# Change in volume per atom, distance to the site's neighbours and substitution energy of point defects in crystals that contain carbon

The table lists change in volume per atom, distance to the site's neighbours and substitution energy for 14 point defects in crystals that contain carbon, calculated with PBEsol in GPAW.

```
crystal,crystal structure,defect,change in volume (%),mean distance to neighbours (Å),substitution energy (eV)
ZrSiC2,P3m1,"As-doped, cell of 36 atoms",3.051,2.421,-0.614
Ta2C,CdI2 type,"P-doped, cell of 27 atoms",2.664,2.339,1.730
ZrC,rock salt,"P-doped, cell of 32 atoms",2.518,2.462,0.007
Si2Ge3C,Cm,"Bi-doped, cell of 36 atoms",2.134,2.296,1.682
Si5C,P-6m2,"Sb-doped, cell of 36 atoms",2.094,2.508,1.356
HfTi3C2N2,P4/mmm,"Sn-doped, cell of 32 atoms",1.928,2.242,5.894
SnGeSiC,R3m,"Bi-doped, cell of 28 atoms",1.862,2.465,1.452
Si4Ge3C,Amm2,"Sb-doped, cell of 32 atoms",1.563,2.511,0.698
TaC,rock salt,"Sn-doped, cell of 32 atoms",1.215,2.251,5.464
Ti3GeC2,P6_3/mmc,"In-doped, cell of 48 atoms",1.116,2.944,0.811
TiTaC2,R-3m,"W-doped, cell of 28 atoms",0.050,2.175,1.926
SiSnC2,P3m1,"P-doped, cell of 36 atoms",-0.589,1.907,1.818
Hf2Si3C5,P3m1,"N-doped, cell of 30 atoms",-0.632,1.971,-0.998
Al2CS,R3m,"N-doped, cell of 28 atoms",-1.641,1.979,-1.990
```

Of all entries, Sn-doped HfTi3C2N2 has the highest substitution energy, 5.894 eV, and N-doped Al2CS the lowest substitution energy, -1.990 eV. Between distance to the site's neighbours and substitution energy the table shows no evident link. For the 3 crystals that contain tantalum, mean substitution energy is 3.040 eV. For all others it is 0.920 eV. The defect energies are for neutral defects, with atoms exchanged with the pure elements.